For this exercise we calculated the formation energy and volume per atom of 14 crystals that contain tellurium with LDA, using the unnamed code, and collected the results in the table. Mind that the mean atomic mass was not calculated in the same sense as the other columns: it is fixed by the chemical formula.

```
crystal,formation energy (eV/atom),volume per atom (Å³),mean atomic mass (u)
MoTeO6 (P4/mbm),-1.62,12.614,39.94
Li4Fe4TeSe3S4 (P3m1),-0.55,17.352,46.49
Mo4TeSe4S3 (P3m1),-0.79,18.944,76.96
InMo3Te3 (P6_3/m),-0.22,23.817,112.21
MgSnTeS (R3m),-0.73,24.020,75.67
Ge2Pb2Te3S3 (Cm),-0.17,25.013,103.86
Rb2TeCl6 (Fm-3m),-1.49,26.843,56.80
Cd6TeSe3S2 (P3m1),-0.54,26.886,91.92
Sc3BiTe5Se (Cm),-0.90,27.853,106.08
ZnCd3Te2Se2 (Cmm2),-0.45,28.386,101.97
In4Te3 (R-3m),-0.25,28.530,120.30
Cd3Hg2Te3S2 (Cm),-0.34,29.148,118.53
Rb2TeBr6 (Fm-3m),-1.34,31.455,86.44
HgTe (zinc blende),-0.14,33.314,164.09
```

Crystals with a larger volume per atom mostly have a higher mean atomic mass as well, although this is a tendency rather than a strict rule. Rb2TeBr6 and InMo3Te3 go against this. The volume per atom is larger for Rb2TeBr6 (31.455 Å³) than for InMo3Te3 (23.817 Å³), whereas the mean atomic mass of Rb2TeBr6, 86.44 u, is lower than that of InMo3Te3, 112.21 u. Of the crystals in the table, HgTe has the largest volume per atom, 33.314 Å³, and MoTeO6 has the smallest, 12.614 Å³.

With LDA, volumes are usually a little smaller than measured, so the densities are a little too high.